The calculations used PBE in VASP 6.6.1 and cover 10 point defects in crystals that contain gallium. For each, the table gives the distance to the site's neighbours and change in volume per atom.

```
crystal    crystal structure                                            defect  mean distance to neighbours (Å)  change in volume (%)
Ga3As2P                 P3m1                         N-doped, cell of 24 atoms                            2.113                  -3.8
GaIn3Sb4                  Cm                                           12.5% S                            2.696                  -1.9
Ga4SbAs3                 R3m                                            25% Si                            2.473                  -0.6
Lu2Ga8Co              P4/mmm                                          12.5% Al                            2.493                  -0.5
V3Ga                   Pm-3n                        Al-doped, cell of 32 atoms                            2.672                   0.2
AlGaBAs3                P3m1                        Hg-doped, cell of 36 atoms                            2.572                   0.8
Al2GaN3                P-3m1                         O-doped, cell of 48 atoms                            2.161                   1.0
GaInAs2                  R3m  25% Sn, +0.8% biaxial strain in the (0001) plane                            2.692                   1.2
AlGa5As5P                 Pm                        Ge-doped, cell of 24 atoms                            2.521                   1.4
GaAlN2                  P3m1                                          16.7% Si                            2.459                  10.9
```

Of all crystals listed, GaIn3Sb4 with 12.5% S has the largest distance to the site's neighbours (2.696 Å), while N-doped Ga3As2P has the smallest distance to the site's neighbours (2.113 Å). In this table, the change in volume per atom and the distance to the site's neighbours show no clear relation.